## Computed distance to the site's neighbours and change in volume per atom for lithium-doped crystals

So we have 11 lithium-doped crystals. For each, the table shows the distance to the site's neighbours and change in volume per atom, calculated with MACE-MPA-0. The code was MACE.

```
crystal,crystal structure,defect,mean distance to neighbours (Å),change in volume (%)
Al2CuPt2,P3m1,"Li-doped, cell of 30 atoms",2.6325,-0.46
MgGaInO4,R3m,"Li-doped, cell of 28 atoms",2.0395,-0.26
BaPd2,cubic Laves,"Li-doped, cell of 24 atoms",2.8277,-0.18
Fe,bcc,"Li-doped, cell of 32 atoms",2.5067,-0.06
ZrTiNi2O6,R3,"Li-doped, cell of 40 atoms",2.2123,0.10
Al5Cu,Cmmm,"Li-doped, cell of 36 atoms",2.8217,0.90
CaMg2S3O12,P6_3/m,"Li-doped, cell of 36 atoms",2.1878,0.97
TlCu2Te2,I4/mmm,"Li-doped, cell of 25 atoms",2.8297,1.01
ZnS,R3m,"Li-doped, cell of 30 atoms",2.3992,1.07
ZnIn2S4,I4_1/amd,"Li-doped, cell of 28 atoms",2.4637,1.07
SiC,P6_3mc,"Li-doped, cell of 32 atoms",2.0786,1.14
```

Compare the distance to the site's neighbours with the change in volume per atom. There's no clear pattern in this table. Compare Li-doped BaPd2 and Li-doped TlCu2Te2. The distance to the site's neighbours is almost the same, 2.8277 Å and 2.8297 Å. The change in volume per atom isn't: -0.18 % against 1.01 %.